The effective hole mass and minimum direct gap shown for these 6 crystals of two elements come from mTASK calculations run in VASP 6.6.1. The crystal structures were relaxed with r2SCAN+D3(BJ) beforehand. Unlike the other columns, the mean atomic mass follows directly from the formula.

```
crystal,structure,hole mass (mₑ),mean atomic mass (u),minimum direct gap (eV)
CO2,Pnma,4.086,15,10.0
CS2,Pnma,1.828,25,4.2
SnF4,C2/c,2.002,39,4.9
Se2C,Pnma,1.337,57,3.3
SnO,Pmn2_1,0.700,67,3.2
Te2C,Pnma,0.699,89,1.7
```

CO2 has the largest minimum direct gap in the table (10.0 eV). The smallest belongs to Te2C (1.7 eV). The minimum direct gap and the effective hole mass put the crystals in one and the same order.